For 6 films that contain rubidium, the electron affinity, band gap and ionisation energy given below were calculated with LDA, using GPAW 26.7.0. The crystal structures were relaxed beforehand with PBEsol, a different method from the one used for these values.

```
crystal          crystal structure                     film  electron affinity (eV)  band gap (eV)  ionisation energy (eV)
RbCl(001)                rock salt                   13.1 Å                    1.68            4.6                    6.27
RbInS2(110)                  I-42d                   10.4 Å                    3.41            1.9                    5.33
Rb2Tl3I5(110)                    –  15 Å, Rb at the surface                    2.95            1.8                    4.70
Cs2RbKS6(010)                   Cm                   15.3 Å                    3.38            1.3                    4.65
RbKZn2P2(11-20)                  –   8 Å, Rb at the surface                    2.42            1.1                    3.50
RbHgSe(001)                      –   7 Å, Rb at the surface                    2.20            0.9                    3.12
```

Arranged by band gap or by ionisation energy, the crystals appear in one and the same order. The ionisation energy ranges from 3.12 eV for RbHgSe(001) to 6.27 eV for RbCl(001).